For 14 crystals of space group P3m1 that contain carbon, the density of states near the Fermi level and density were calculated with PBE. The calculations were run in VASP, and the results are collected in the table.

\begin{tabular}{lrr}
\hline
crystal & DOS within 0.2 eV of the Fermi level (states/eV per atom) & density (g/cm³) \\
\hline
TiVC & 1.146 & 5.142 \\
SrGeCO & 0.994 & 3.956 \\
VWCO & 0.897 & 9.308 \\
Nb3Ge2SnC2 & 0.749 & 6.538 \\
Ge2Sn2Pb3C3 & 0.467 & 7.643 \\
HfTa2SiC2 & 0.413 & 11.991 \\
Ti2NbCN2 & 0.397 & 6.208 \\
TiSi4SnC4 & 0.344 & 4.071 \\
NbSi3Ge2C2 & 0.274 & 4.965 \\
WSnC2 & 0.257 & 9.127 \\
AlWCN & 0.247 & 8.190 \\
ZrHf2BC2 & 0.243 & 10.127 \\
WGeC2 & 0.237 & 9.133 \\
Si4GeSnC4 & 0.141 & 4.373 \\
\hline
\end{tabular}

For HfTa2SiC2, a density of 11.991 g/cm³ is calculated, which is the highest in the table. The lowest density is that of SrGeCO, 3.956 g/cm³. The density cannot be told from the density of states near the Fermi level here, since no clear relation between the two is found.